# Table of Fermi velocity, formation energy, mean nearest-neighbour distance and density: crystals that contain hafnium

Listed below are 16 crystals that contain hafnium together with their Fermi velocity, formation energy, mean nearest-neighbour distance and density. The values come from PBE calculations performed in Quantum ESPRESSO.

| crystal | structure | mean Fermi velocity (×10⁵ m/s) | formation energy (eV/atom) | mean nearest-neighbour distance (Å) | density (g/cm³) |
|---|---|---|---|---|---|
| HfMoSi | half-Heusler | 2.418 | 0.36 | 2.6646 | 8.623 |
| HfCrC2 | R-3m | 2.913 | -0.35 | 2.1620 | 9.977 |
| HfMoP2 | Imm2 | 2.948 | -0.94 | 2.5083 | 8.630 |
| ZrHf | CsCl type | 3.721 | 0.13 | 3.0824 | 9.933 |
| HfVMnOs | F-43m | 3.747 | -0.30 | 2.6744 | 13.379 |
| SrHfZn2 | P4/mmm | 3.782 | -0.09 | 2.9820 | 7.328 |
| LiHf2 | I4/mmm | 3.952 | 0.14 | 3.0367 | 9.559 |
| HfNb3 | P4/mmm | 4.136 | 0.04 | 2.8812 | 9.884 |
| Hf2NiRu | P4/mmm | 4.148 | -0.58 | 2.7787 | 12.899 |
| HfRh3 | Cu3Au type | 4.221 | -0.74 | 2.7902 | 13.167 |
| ZrHf | R-3m | 4.408 | 0.06 | 3.1866 | 9.784 |
| HfMoCN | R3m | 5.075 | -0.76 | 2.2008 | 11.148 |
| HfSe2 | fluorite | 5.296 | -0.95 | 2.8398 | 7.922 |
| HfCrN2 | P4/mmm | 5.677 | -1.09 | 2.1883 | 10.063 |
| Hf2SN | P4/mmm | 8.092 | -1.08 | 2.4384 | 11.506 |
| ZrHfCN | R3m | 8.381 | -1.41 | 2.3017 | 9.911 |

The formation energies and Fermi velocities broadly run against each other: where the formation energy is higher, the Fermi velocity is mostly lower. A case that does not fit is the comparison of ZrHf (R-3m) (formation energy 0.06 eV/atom, Fermi velocity 4.408 ×10⁵ m/s) with HfMoP2 (formation energy -0.94 eV/atom, Fermi velocity 2.948 ×10⁵ m/s), where the higher formation energy is accompanied by a higher Fermi velocity. A further exception is LiHf2 compared with HfCrC2: the formation energy of LiHf2 is higher (0.14 eV/atom against -0.35 eV/atom), yet its Fermi velocity is higher (3.952 ×10⁵ m/s against 2.913 ×10⁵ m/s). For HfCrN2 the formation energy is -1.09 eV/atom and the Fermi velocity 5.677 ×10⁵ m/s. For Hf2SN the values are -1.08 eV/atom and 8.092 ×10⁵ m/s, so only the Fermi velocity differs appreciably. For the 4 entries that contain nitrogen, the Fermi velocity averages 6.806 ×10⁵ m/s. The corresponding mean for the other entries is 3.808 ×10⁵ m/s. Among the crystals listed, ZrHfCN has the highest Fermi velocity, at 8.381 ×10⁵ m/s, while HfMoSi has the lowest, at 2.418 ×10⁵ m/s.